**Table of minimum direct gaps for crystals of three elements**

For 15 crystals of three elements, the minimum direct gaps were calculated with evGW0@r2SCAN, using VASP, and are collected in the table. The geometries used here were obtained from an earlier relaxation with HSE06. No calculation is involved in the mean atomic mass, which is fixed by the formula.

| crystal | mean atomic mass (u) | minimum direct gap (eV) |
|---|---|---|
| MgCN2 (R-3m) | 16 | 6.969 |
| Ca2HfO4 (I4/mmm) | 46 | 5.781 |
| Ca2ZrO4 (I4/mmm) | 34 | 5.643 |
| Y3NbO7 (Cmcm) | 43 | 5.175 |
| HfSi5N8 (I-4) | 31 | 5.109 |
| CaTiO3 (I4/mcm) | 27 | 4.436 |
| SrSnO3 (Pnma) | 51 | 4.204 |
| NbBiO4 (P2/c) | 61 | 3.472 |
| AlAgS2 (I-42d) | 50 | 3.425 |
| ZrSiS4 (I4_1/amd) | 41 | 2.935 |
| SrCu2O2 (I4_1/amd) | 49 | 2.712 |
| AlInP2 (P3m1) | 51 | 2.647 |
| Li9BiSb2 (Immm) | 43 | 1.369 |
| B2SbAs (Cm) | 55 | 1.296 |
| AgInTe2 (I-42d) | 119 | 0.910 |

The largest minimum direct gap in the table is found for MgCN2 (6.969 eV), the smallest for AgInTe2 (0.910 eV). In general, the mean atomic mass is lower where the minimum direct gap is larger. Not all crystals follow this pattern. For SrSnO3, the minimum direct gap is 4.204 eV and thus larger than the 1.369 eV of Li9BiSb2, while the mean atomic mass of SrSnO3 (51 u) is higher than that of Li9BiSb2 (43 u).